## Density and mean nearest-neighbour distance of crystals that contain lithium

MACE-MPA-0 calculations performed in MACE provide the density and mean nearest-neighbour distance of the 15 crystals that contain lithium collected here. The mean atomic mass is included for reference. It is derived from the formula rather than from the calculations.

| crystal | structure | mean atomic mass (u) | density (g/cm³) | mean nearest-neighbour distance (Å) |
|---|---|---|---|---|
| LiAg2Sn | Heusler | 85.35 | 7.7 | 2.88 |
| Li2InPt | F-43m | 80.95 | 8.2 | 2.78 |
| Li4GaIn2As | C2/m | 50.26 | 4.7 | 2.76 |
| Li3Al2 | R-3m | 14.96 | 1.6 | 2.71 |
| LiInSi | half-Heusler | 49.95 | 4.1 | 2.71 |
| Li3Ge | Fm-3m | 23.36 | 2.6 | 2.70 |
| Li2GaRh | F-43m | 46.63 | 5.7 | 2.60 |
| LiNbS3 | R3c | 39.21 | 3.3 | 2.36 |
| LiPS3 | C2/m | 26.82 | 2.0 | 2.14 |
| Li2ZrNiO4 | C2/m | 28.47 | 4.6 | 2.08 |
| LiCr2InF8 | I422 | 31.48 | 4.3 | 2.07 |
| LiMg6MnO8 | P4/mmm | 20.98 | 3.6 | 2.06 |
| KLiTi4O8 | F-43m | 26.11 | 3.6 | 2.05 |
| Ba2NaLiPd2H6 | P-3m1 | 43.62 | 4.7 | 2.05 |
| NaLiB2O4 | I-4 | 14.44 | 2.9 | 1.67 |

Li2InPt and Li3Al2 mark the two ends of the density range, at 8.2 g/cm³ and 1.6 g/cm³ respectively. Mean atomic mass and density are positively correlated in this set: crystals whose mean atomic mass is higher mostly have a higher density.

LiPS3 and LiMg6MnO8 run counter to this tendency. With 26.82 u, LiPS3 has a higher mean atomic mass than LiMg6MnO8 with 20.98 u, but a lower density: 2.0 g/cm³ compared with 3.6 g/cm³. The lower density of LiPS3 compared with LiMg6MnO8, despite its heavier atoms, follows from its volume per atom of 22.14 Å³, against 9.69 Å³. Density being mean atomic mass over volume per atom, no other factor is involved. LiInSi and Li2ZrNiO4 form another such case. With 49.95 u, LiInSi has a higher mean atomic mass than Li2ZrNiO4 with 28.47 u, but its density is lower, at 4.1 g/cm³ against 4.6 g/cm³. The volume per atom is 20.39 Å³ for LiInSi and 10.29 Å³ for Li2ZrNiO4. This difference is sufficient to make LiInSi the less dense crystal even though its atoms are heavier, as density is the ratio of mean atomic mass to volume per atom.